Change in volume per atom and distance to the site's neighbours for a set of point defects in crystals that contain copper

The table lists the change in volume per atom and distance to the site's neighbours of 8 point defects in crystals that contain copper. All values were calculated with PET-OMAD-S in UPET.

\begin{tabular}{lrrrr}
\hline
crystal & crystal structure & defect & change in volume (\%) & mean distance to neighbours (Å) \\
\hline
In4CuAg & I422 & Pt-doped, cell of 24 atoms & -1.16 & 2.80 \\
YCuAs2 & P4/nmm & Si-doped, cell of 32 atoms & -0.17 & 2.84 \\
ZnCu2SiTe4 & I-42m & Ag-doped, cell of 32 atoms & 0.48 & 2.71 \\
AlCu & C2/m & 6.67\% Zn & 0.95 & 2.60 \\
CuAg5Sn2 & Pm & 12.5\% Pb & 1.08 & 2.99 \\
Sr2Cu6P5 & I4/mmm & 10\% As & 1.43 & 2.50 \\
Na3CuO2 & Ibam & Ca-doped, cell of 24 atoms & 2.71 & 2.29 \\
MgCu2O3 & Pmmn & 16.7\% F & 3.84 & 2.25 \\
\hline
\end{tabular}

The change in volume per atom mostly runs against the distance to the site's neighbours. A larger distance to the site's neighbours usually comes with a smaller change in volume per atom. CuAg5Sn2 with 12.5% Pb and Pt-doped In4CuAg go against this. Although CuAg5Sn2 with 12.5% Pb has the larger distance to the site's neighbours of the two (2.99 Å and 2.80 Å), its change in volume per atom of 1.08 % is larger than the -1.16 % of Pt-doped In4CuAg. The distance to the site's neighbours is largest for CuAg5Sn2 with 12.5% Pb, at 2.99 Å, and smallest for MgCu2O3 with 16.7% F, at 2.25 Å.